Point defects in crystals that contain germanium compared by change in volume per atom and distance to the site's neighbours

Collected below are 9 point defects in crystals that contain germanium and their change in volume per atom and distance to the site's neighbours, each value the result of a PET-MAD-S 1.6 calculation in UPET 0.3.1.

```
crystal     crystal structure                      defect  change in volume (%)  mean distance to neighbours (Å)
Ge3Sn                   P-6m2                      25% Bi                   2.8                           2.8612
SnGeSiC                   R3m  Sb-doped, cell of 32 atoms                   2.1                           2.4879
SiGe3                    P3m1  Sn-doped, cell of 36 atoms                   1.5                           2.5762
Si5Ge2C                  Pmm2  Sn-doped, cell of 32 atoms                   1.5                           2.4099
ZnGeP2                  P-4m2  Si-doped, cell of 32 atoms                   0.4                           2.3653
Si4GeSn3                P-43m                    8.33% Sb                   0.2                           2.6252
Si5Ge2C3                   Cm                    6.67% Ga                  −0.3                           1.9539
Si2Ge3Sn2C               Pmm2                    12.5% Ga                  −1.7                           2.1449
Si3Ge2C                  P3m1   P-doped, cell of 24 atoms                  −1.7                           2.2734
```

As a rule, distance to the site's neighbours and change in volume per atom rise together in this table. The tendency has exceptions, among them Si4GeSn3 with 8.33% Sb and Sn-doped Si5Ge2C. Although the distance to the site's neighbours of Si4GeSn3 with 8.33% Sb is larger, at 2.6252 Å against 2.4099 Å, its change in volume per atom is smaller: 0.2 % against 1.5 %.